The 9 crystals of space group I-4m2 in the table are listed with their net spin moment per atom and formation energy. These were obtained from calculations with PBEsol in GPAW.

```
crystal    net moment per atom (μB)  formation energy (eV/atom)
LaCoPtSi2                      0.21                       -0.91
NbCoNiSi2                      0.05                       -0.62
SrMnCuAs2                      0.74                       -0.53
SrMnAuAs2                      0.80                       -0.48
SrMnAgAs2                      0.79                       -0.45
LiMnAgS2                       0.91                       -0.32
MnPdSb                         0.00                       -0.14
TaMnC                          0.65                       -0.09
MnAuSb                         0.00                        0.12
```

The values SrMnCuAs2 0.74 μB, SrMnAgAs2 0.79 μB, SrMnAuAs2 0.80 μB show the net spin moment per atom rising at every step down the group. In this table, the formation energy and the net spin moment per atom show no clear relation. Of the crystals in the table, 3 contain strontium. Their mean net spin moment per atom is 0.78 μB, against 0.30 μB for the remaining ones.